Calculated minimum direct gap and electron affinity of films with (110) faces

Each row holds one of 11 films with (110) faces, together with its minimum direct gap and electron affinity. The values come from WC calculations run in Quantum ESPRESSO. The geometries come from an earlier relaxation with r2SCAN.

| crystal | crystal structure | film | minimum direct gap (eV) | electron affinity (eV) |
|---|---|---|---|---|
| Li2SiO3(110) | Cmc2_1 | 14.0 Å | 4.47 | 1.345 |
| Na3BrCl2(110) | I4/mmm | 11.4 Å | 4.73 | 1.830 |
| AlAs(110) | zinc blende | 8.0 Å | 1.62 | 4.236 |
| CdGeP2(110) | I-42d | 8.1 Å | 1.02 | 4.440 |
| BaO2(110) | I4/mmm | 16.0 Å | 2.15 | 1.027 |
| NaSbO2(110) | C2/c | 9.2 Å | 1.85 | 2.195 |
| CdSnP2(110) | I-42d | 8.3 Å | 1.09 | 4.349 |
| TiCoSb(110) | half-Heusler | 12.5 Å | 0.26 | 4.133 |
| SiC(110) | zinc blende | 7.7 Å, H-capped | 2.10 | 3.126 |
| GaInS3(110) | C2/m | 11.0 Å | 0.21 | 5.334 |
| Ta2O5(110) | C2/c | 9.1 Å | 3.10 | 3.522 |

Sorting by electron affinity brings out a trend: the minimum direct gap is mostly smaller where the electron affinity is larger, even if not in every case. For Na3BrCl2(110) and BaO2(110) the tendency is reversed: electron affinity 1.830 eV against 1.027 eV, minimum direct gap 4.73 eV against 2.15 eV, so Na3BrCl2(110) has the larger electron affinity but the larger minimum direct gap. A mean electron affinity of 2.022 eV is found for the 4 crystals that contain oxygen, and one of 3.921 eV for all others.